## On the maximum shift of a host atom and defect formation energy of point defects in crystals that contain gallium

The maximum shift of a host atom and defect formation energy of 9 point defects in crystals that contain gallium were calculated with PBEsol by means of VASP. The values are reported in the table below.

```
crystal     crystal structure                                                                     defect  max. shift of a host atom (Å)  defect formation energy (eV)
AlGaIn2P4                P3m1                                          Ga interstitial, cell of 33 atoms                            2.8                         2.290
AlGa4In3P8                 Pm                                  P vacancy (site 2 of 8), cell of 31 atoms                            0.5                         3.588
Al5GaAs6                 Pmm2                                 As vacancy (site 1 of 4), cell of 23 atoms                            0.4                         3.790
AlGa7Sb2P6                 Pm                          Sb-on-Ga antisite (site 6 of 7), cell of 32 atoms                            0.3                         2.205
Ga2SbP                  P-4m2  P-on-Sb antisite, +1% biaxial strain in the (001) plane, cell of 32 atoms                            0.2                        -0.576
Sc3GaIn4N8               P3m1                                  N vacancy (site 7 of 8), cell of 47 atoms                            0.2                         4.279
AlGaIn2N4                P3m1                          Ga-on-In antisite (site 2 of 2), cell of 32 atoms                            0.2                        -1.358
AlGa2In3P6               P3m1                                          Ga interstitial, cell of 37 atoms                            0.1                         2.720
Ga3As2P                  P3m1                           P-on-Ga antisite (site 3 of 6), cell of 36 atoms                            0.1                         2.452
```

For these crystals, knowledge of the maximum shift of a host atom gives no clear indication of the defect formation energy.

Only neutral defects are considered, and the atoms added or removed are exchanged with the pure elements.